### Crystals of three elements and their mean nearest-neighbour distance and longitudinal speed of sound

We used UPET with PET-OMat-S to calculate the mean nearest-neighbour distance and longitudinal speed of sound of 15 crystals of three elements. The table shows the values.

<table>
<tr><th>crystal</th><th>structure</th><th>mean nearest-neighbour distance (Å)</th><th>longitudinal speed of sound (km/s)</th></tr>
<tr><td>Sc5AlN6</td><td>P31m</td><td>2.0646</td><td>8.5</td></tr>
<tr><td>YScN2</td><td>Imma</td><td>2.3398</td><td>8.2</td></tr>
<tr><td>Zr4NbN5</td><td>Immm</td><td>2.2738</td><td>7.4</td></tr>
<tr><td>TaMoN2</td><td>P-3m1</td><td>2.2056</td><td>7.1</td></tr>
<tr><td>Al3AsP2</td><td>Imm2</td><td>2.3978</td><td>7.0</td></tr>
<tr><td>TaNb4P5</td><td>Amm2</td><td>2.5505</td><td>6.9</td></tr>
<tr><td>Al3Co2Ir</td><td>P4/mmm</td><td>2.5036</td><td>6.2</td></tr>
<tr><td>CaMnF6</td><td>Fm-3m</td><td>1.8913</td><td>6.1</td></tr>
<tr><td>CoMoGe</td><td>P-62m</td><td>2.4261</td><td>5.9</td></tr>
<tr><td>Cr4AlGa</td><td>P4/nmm</td><td>2.4751</td><td>5.8</td></tr>
<tr><td>Ni2CuIr3</td><td>P3m1</td><td>2.5814</td><td>4.9</td></tr>
<tr><td>YZn4Al8</td><td>I4/mmm</td><td>2.6922</td><td>4.7</td></tr>
<tr><td>CoNiPt2</td><td>Cmmm</td><td>2.6462</td><td>4.4</td></tr>
<tr><td>LaCu2Pt3</td><td>Cmmm</td><td>2.6922</td><td>4.0</td></tr>
<tr><td>GaIn3Sb4</td><td>P-43m</td><td>2.7807</td><td>3.4</td></tr>
</table>

Of all entries, GaIn3Sb4 has the largest mean nearest-neighbour distance (2.7807 Å). CaMnF6 has the smallest (1.8913 Å). There is a tendency for the mean nearest-neighbour distance to decrease as the longitudinal speed of sound increases. The tendency does not hold for YScN2 and CaMnF6. Although the longitudinal speed of sound of YScN2 is higher (8.2 km/s against 6.1 km/s), its mean nearest-neighbour distance is larger (2.3398 Å against 1.8913 Å). Al3Co2Ir and CaMnF6 have nearly the same longitudinal speed of sound, 6.2 km/s and 6.1 km/s. Their mean nearest-neighbour distances differ clearly, 2.5036 Å against 1.8913 Å.